This memo covers 19 crystals that contain nickel. For each one the table gives the volume per atom and density, calculated with LDA in CP2K 2026.2.

| crystal | volume per atom (Å³) | density (g/cm³) |
|---|---|---|
| Ni5Ge3 (C2/c) | 11.60 | 9.15 |
| Al8Ni6CuAg (Cmmm) | 11.90 | 6.45 |
| FeNi (CsCl type) | 10.74 | 8.86 |
| TiNiCu6 (Pmm2) | 11.47 | 8.83 |
| NiSn (CsCl type) | 15.22 | 9.68 |
| CoNi3Si4 (R3) | 10.62 | 6.79 |
| CoNi3Si8 (Pmmm) | 12.45 | 5.11 |
| Mg2Co3Ni3C2 (P-4m2) | 10.27 | 6.88 |
| NiSiH6 (P4/mmm) | 8.05 | 2.39 |
| NiCu5Sn2 (Pmm2) | 13.22 | 9.64 |
| Ti2AlNiCu12 (Fmm2) | 11.67 | 8.39 |
| ScNi6Te2C2 (Pm) | 13.76 | 7.42 |
| ZnNiAs2Te2 (Pmn2_1) | 24.04 | 6.09 |
| CaNi2Si2 (I4/mmm) | 14.40 | 4.93 |
| Co3NiSi3Ge (Pm) | 11.51 | 7.08 |
| NiAg2 (I4/mmm) | 14.15 | 10.74 |
| Co3Ni2Si10 (C2/m) | 12.30 | 5.17 |
| Al4Ni3Cu (Cmmm) | 11.52 | 6.26 |
| FeNi (P4/mmm) | 10.47 | 9.08 |

I find the largest volume per atom for ZnNiAs2Te2, 24.04 Å³, and the smallest volume per atom for NiSiH6, 8.05 Å³. There is no consistent pattern linking density to volume per atom among these entries. To get density, I divide the mean atomic mass by the volume per atom. Using u and Å³, a factor of 1.6605 gives the value in g/cm³.